For 10 crystals of three elements, we calculate the mean nearest-neighbour distance and formation energy with PBEsol, running the calculations in VASP 6.6.1, and collect the results in the table below. The mean atomic mass does not come from the calculations. It follows directly from the chemical formula.

```
crystal	structure	mean nearest-neighbour distance (Å)	formation energy (eV/atom)	mean atomic mass (u)
LaInCu2	Heusler	2.9341	-0.273	95
Al2InBi3	P3m1	2.7718	0.104	133
Ta3WMo3	R3m	2.7254	-0.145	145
In8AsP7	R3	2.5387	-0.096	76
TaVNi4	Pmmn	2.4680	-0.277	78
NaAgO	P4/nmm	2.3558	-0.520	49
Zn4SeS3	Pmm2	2.3343	-0.772	55
ZnCd3O4	P-43m	2.0616	-1.118	58
Mg2Pt3O8	R-3m	2.0335	-1.291	59
Li3Cu5O4	C2	1.8194	-0.928	34
```

Between Li3Cu5O4, at 1.8194 Å, and LaInCu2, at 2.9341 Å, lie the mean nearest-neighbour distances of all the other crystals. Where the mean nearest-neighbour distance is larger, the formation energy tends to be higher too. With a mean nearest-neighbour distance of 2.9341 Å, LaInCu2 outranks In8AsP7 at 2.5387 Å. Its formation energy, however, comes out lower: -0.273 eV/atom for LaInCu2 against -0.096 eV/atom for In8AsP7.